For 8 crystals that contain boron we compute the density and mean nearest-neighbour distance with MACE-MPA-0 in MACE. The table gives the values. The column for the mean atomic mass follows from each formula and needs no calculation.

| crystal | structure | density (g/cm³) | mean atomic mass (u) | mean nearest-neighbour distance (Å) |
|---|---|---|---|---|
| LuRu3B2 | P6/mmm | 10.5 | 83.30 | 2.32 |
| GaB2As3 | P3m1 | 5.3 | 52.68 | 2.17 |
| AlMoB | Cmcm | 6.4 | 44.58 | 2.16 |
| Ga5BP3N3 | Cm | 4.7 | 41.20 | 1.98 |
| WB2 | P6_3/mmc | 12.2 | 68.49 | 1.94 |
| GaBAsN | Pmn2_1 | 5.3 | 42.37 | 1.83 |
| Ga2BC2 | I4/mmm | 5.2 | 34.86 | 1.72 |
| B6AsP2N3 | Cm | 3.7 | 20.31 | 1.71 |

The largest value of the density belongs to WB2 (12.2 g/cm³) and the smallest to B6AsP2N3 (3.7 g/cm³). The table shows a tendency for the mean atomic mass to increase with the density.

A comparison of AlMoB and GaB2As3 runs against this tendency. AlMoB has the higher density of the two (6.4 g/cm³ against 5.3 g/cm³), while its mean atomic mass (44.58 u) is lower than that of GaB2As3 (52.68 u). We find GaB2As3 less dense than AlMoB despite its heavier atoms. This follows from the volume per atom: 16.6 Å³ for GaB2As3 and 11.5 Å³ for AlMoB. Because density divides the mean atomic mass by this volume, the extra room decides the outcome.